Point defects in crystals that contain lanthanum: gap between filled and empty levels and distance to the site's neighbours

The gap between filled and empty levels and distance to the site's neighbours given here for 10 point defects in crystals that contain lanthanum are computed values. They come from r2SCAN+rVV10 calculations carried out with the unnamed code.

```
crystal    crystal structure                      defect  gap between filled and empty levels (eV)  mean distance to neighbours (Å)
LaAsO4                I4_1/a  Sn-doped, cell of 24 atoms                                      0.00                             1.95
LaGaO3                  R-3c  Sn-doped, cell of 40 atoms                                      0.00                             2.10
LaNbO4                I4_1/a  Ge-doped, cell of 48 atoms                                      0.00                             1.78
LiLa2FeO6                R-3  Ir-doped, cell of 40 atoms                                      0.00                             1.94
La2MgCoO6                R-3  Ir-doped, cell of 40 atoms                                      0.00                             1.94
La2MgGeO6                R-3  Bi-doped, cell of 70 atoms                                      0.60                             2.14
BaLa2PdO5             P4/mbm  Fe-doped, cell of 36 atoms                                      1.34                             1.96
LaAlO3                  R-3c                       25% P                                      2.71                             2.12
La2MgMnO6                R-3  Ca-doped, cell of 40 atoms                                      2.74                             2.17
La2O3                  P-3m1  Sc-doped, cell of 45 atoms                                      4.16                             2.53
```

In distance to the site's neighbours, Bi-doped La2MgGeO6 and LaAlO3 with 25% P are almost the same, with 2.14 Å and 2.12 Å. In gap between filled and empty levels, they differ markedly, with 0.60 eV and 2.71 eV. The gap between filled and empty levels generally increases with the distance to the site's neighbours. This holds for most, though not necessarily all, of the crystals. The trend does not hold for Sn-doped LaGaO3 and Fe-doped BaLa2PdO5. Sn-doped LaGaO3 has a larger distance to the site's neighbours than Fe-doped BaLa2PdO5 (2.10 Å and 1.96 Å). Its gap between filled and empty levels of 0.00 eV is still smaller than the 1.34 eV of Fe-doped BaLa2PdO5.